## Crystals that contain aluminium: effective electron mass and band gap

What follows is a table of 16 crystals that contain aluminium. The effective electron mass and band gap in it were calculated at the PBE level with VASP 6.6.1. The crystal structures were relaxed beforehand with PBEsol, not with the method used for these values. Only the mean atomic mass is not a result of the calculations, since it is just the formula weight divided by the number of atoms.

```
crystal      structure  electron mass (mₑ)  mean atomic mass (u)  band gap (eV)
AlPO4              I-4               0.554                  20.3          5.734
LaYAl2O6           R32               1.284                  37.8          4.582
Al4As3PO16         I-4               0.635                  25.8          4.463
Al5B3N8             Pm               0.846                  17.5          3.856
Al3InO6             R3               0.356                  29.2          3.777
La3YAl4O12       Im-3m               0.534                  40.3          3.359
AlBN2              R3m               0.428                  16.5          3.141
LaAl2BiO6       P4/nbm               0.595                  49.8          2.988
Sc2AlGa3N6        P31m               0.231                  34.2          2.494
YAl2N3          Cmc2_1               0.608                  30.8          2.287
Al2GaInO6        P-6m2               0.272                  33.5          2.062
ScAlBi2O6       P4/mmm               0.168                  58.6          0.923
Sc2AlInN4         Pmmm               0.280                  36.0          0.861
AlInAs2          P-4m2               0.058                  72.9          0.728
Al4GaSbAs4         R3m               0.348                  59.9          0.515
Al2Ga3Sb3P2       Imm2               0.083                  69.0          0.385
```

The effective electron mass ranges from 0.058 mₑ for AlInAs2 up to 1.284 mₑ for LaYAl2O6. On the whole, band gap and effective electron mass rise together here. Where the band gap is larger, the effective electron mass is usually larger as well.

Compare Al3InO6 with YAl2N3. Although Al3InO6 has the larger band gap, 3.777 eV against 2.287 eV, its effective electron mass of 0.356 mₑ is smaller than that of YAl2N3, 0.608 mₑ. A further case is AlPO4 against Al5B3N8. With 5.734 eV against 3.856 eV, AlPO4 has the larger band gap, but its effective electron mass is smaller: 0.554 mₑ against 0.846 mₑ. The 3 crystals that contain yttrium have a mean effective electron mass of 0.809 mₑ, and the rest have a mean of 0.373 mₑ.

Keep in mind that PBE tends to give band gaps below the measured values.